Listed below are the change in volume per atom and distance to the site's neighbours of 7 point defects in crystals that contain selenium. All values were calculated with SOGGA in VASP.

```
crystal	crystal structure	defect	change in volume (%)	mean distance to neighbours (Å)
MgCr5Se8	F-43m	Mo-doped, cell of 28 atoms	0.92	2.45
Zn3Cd2Se4S	R3m	Mg-doped, cell of 40 atoms	-0.43	2.47
Bi2SeO2	I4/mmm	Au-doped, cell of 25 atoms	4.68	2.54
In2CuAsSe2	I-4m2	Sb-doped, cell of 30 atoms	1.33	2.64
Cu2ZnSnSe4	I-4	Lu-doped, cell of 32 atoms	0.28	2.65
InCuSe2	I-42d	Ca-doped, cell of 32 atoms	4.19	2.78
PbSe	rock salt	12.5% Na	-2.69	2.99
```

The change in volume per atom is largest for Au-doped Bi2SeO2 (4.68 %) and smallest for PbSe with 12.5% Na (−2.69 %). No clear relation between distance to the site's neighbours and change in volume per atom appears in these data.